Formation energy, effective hole mass and effective electron mass of crystals that contain germanium

The table below lists the formation energy, effective hole mass and effective electron mass of 11 crystals that contain germanium, calculated with PBE in CP2K 2026.2.

```
crystal    structure  formation energy (eV/atom)  hole mass (mₑ)  electron mass (mₑ)
Ge3Sn3N8        Imm2                       0.282           0.791                 0.1
SiGe4SnN8         Pm                      -0.035           1.667                 0.2
SiGe            P3m1                       0.028           0.107                 0.3
Ge2SnS4O2         P1                      -0.574           0.964                 0.4
Lu2SiGeO7         Cm                      -2.833           3.109                 0.4
Sc2GeS4        I-4m2                      -1.411           0.255                 0.5
Si7GeC8          R3m                      -0.179           0.663                 0.5
ZrHfGe2O8      I-4m2                      -2.513           2.306                 0.5
HfGeO4          Pnc2                      -2.534           1.696                 0.5
ZrTiGe2O6        R3m                      -2.296           1.583                 1.5
Zr2SiGeO8        I-4                      -2.757           1.565                 1.6
```

In most cases, the crystals with the higher formation energy showed the smaller effective hole mass. The trend did not hold for SiGe4SnN8 and Sc2GeS4: SiGe4SnN8 had the higher formation energy (-0.035 eV/atom, against -1.411 eV/atom for Sc2GeS4), but its effective hole mass, 1.667 mₑ, was larger than that of Sc2GeS4, 0.255 mₑ. The 6 crystals that contain oxygen had a mean formation energy of -2.251 eV/atom, the others one of -0.263 eV/atom. These calculations said nothing about whether each crystal can be made. Some are known only on paper.